## Table of minimum direct gaps for crystals that contain silicon

Here are calculated minimum direct gaps for 12 crystals that contain silicon. The calculations were done with PBE in PySCF. Before these calculations, the structures had been relaxed with r2SCAN. The mean atomic mass is not a calculated result. It follows from the formula.

| crystal | structure | minimum direct gap (eV) | mean atomic mass (u) |
|---|---|---|---|
| SiO2 | P6_422 | 6.637 | 20.0 |
| SiC | zinc blende | 4.587 | 20.0 |
| Si7SnC8 | Pm | 1.725 | 25.7 |
| SiGeN2O | Cc | 3.946 | 28.9 |
| HfSi7C8 | Pm | 1.849 | 29.4 |
| ZrSiC2 | P3m1 | 0.886 | 35.8 |
| Si3Ge | P3m1 | 0.763 | 39.2 |
| SiGe | P-6m2 | 0.577 | 50.4 |
| SiGe3 | P6_3mc | 0.253 | 61.5 |
| Si3Ge4Sn | Pmm2 | 0.291 | 61.7 |
| SiGe5 | I-4m2 | 0.470 | 65.2 |
| SiSn | wurtzite | 0.235 | 73.4 |

Minimum direct gap ranges from 0.235 eV for SiSn up to 6.637 eV for SiO2. As a rule, the higher the mean atomic mass, the smaller the minimum direct gap, although the trend is not strict. SiGe5 does not fit the trend. Compared with SiGe3, its mean atomic mass is higher (65.2 u against 61.5 u), while its minimum direct gap is larger (0.470 eV against 0.253 eV).